## Defect formation energy, maximum shift of a host atom, density of states near the Fermi level and outward shift of the neighbours: calculated values for point defects in crystals that contain silicon

For 9 point defects in crystals that contain silicon, the defect formation energy, maximum shift of a host atom, density of states near the Fermi level and outward shift of the neighbours were calculated with PBEsol in the unnamed code. The results are listed in the table below.

| crystal | crystal structure | defect | defect formation energy (eV) | max. shift of a host atom (Å) | DOS within 0.4 eV of the Fermi level (states/eV per atom) | mean outward shift of neighbours (Å) |
|---|---|---|---|---|---|---|
| Pt2Si | P31m | Pt-on-Si antisite (site 2 of 2), cell of 27 atoms | 4.913 | 0.276 | 0.43 | 0.11 |
| Si3Ge7C4 | R3m | Ge-on-Si antisite (next to 3 Ge and 1 Si), cell of 42 atoms | 0.187 | 0.048 | 0.19 | 0.04 |
| NiPd2PtSi4 | Pm | Pd-on-Pt antisite (site 2 of 2), cell of 32 atoms | 0.249 | 0.024 | 0.28 | −0.01 |
| TaWSi4 | Cmmm | Si vacancy (next to 5 Si, 3 Ta and 2 W), cell of 35 atoms | 3.330 | 0.082 | 0.34 | −0.01 |
| Ti3VSi4 | Pmmm | V-on-Si antisite (site 1 of 2), cell of 32 atoms | 0.613 | 0.140 | 0.69 | −0.02 |
| TaW2Si6 | C2/m | Si vacancy (next to 5 Si and 5 W), cell of 26 atoms | 3.071 | 0.124 | 0.34 | −0.03 |
| Ti3NbSi4 | Pmmm | Si vacancy (next to 4 Si and 8 Ti), cell of 31 atoms | 2.299 | 0.213 | 0.67 | −0.03 |
| HfTiIr2Si4 | Pm | Si vacancy (site 3 of 4), cell of 31 atoms | −0.351 | 0.680 | 0.52 | −0.11 |
| Si4GeSn2C5 | Cm | C vacancy (site 4 of 5), cell of 35 atoms | 0.786 | 0.930 | 0.04 | −0.25 |

In this set of crystals, density of states near the Fermi level and maximum shift of a host atom appear to be unrelated.